This brief collects calculated values of maximum zone-centre phonon frequency without LO shift, formation energy and transverse speed of sound for 8 crystals of space group P4/mmm that contain oxygen. All calculations were done with PBEsol in VASP 6.6.1.

```
crystal    max. phonon at Γ, no LO shift (cm⁻¹)  formation energy (eV/atom)  transverse speed of sound (km/s)
Sr2InSbO6                                738.54                       -2.17                              3.25
Cs2TaNbO6                                667.02                       -2.46                              4.01
NaLaHf2O6                                798.07                       -3.36                              3.40
K2TaNbO6                                 819.46                       -2.70                              4.61
ZnCdSn2O4                                284.98                       -0.94                              2.23
WMoO6                                    937.39                       -2.07                              4.68
BaSrO2                                   290.30                       -2.64                              2.86
Rb2TaNbO6                                765.08                       -2.63                              4.31
```

The maximum zone-centre phonon frequency without LO shift ranges from 284.98 cm⁻¹ for ZnCdSn2O4 to 937.39 cm⁻¹ for WMoO6. On the whole, the transverse speed of sound and the maximum zone-centre phonon frequency without LO shift rise together: a higher transverse speed of sound mostly goes with a higher maximum zone-centre phonon frequency without LO shift. One exception is Cs2TaNbO6. Its transverse speed of sound of 4.01 km/s is higher than the 3.25 km/s of Sr2InSbO6, but its maximum zone-centre phonon frequency without LO shift, 667.02 cm⁻¹, is lower than that of Sr2InSbO6, 738.54 cm⁻¹. The maximum zone-centre phonon frequency without LO shift drops steadily as one element is replaced by the next heavier member of its group (K2TaNbO6 819.46 cm⁻¹, Rb2TaNbO6 765.08 cm⁻¹, Cs2TaNbO6 667.02 cm⁻¹).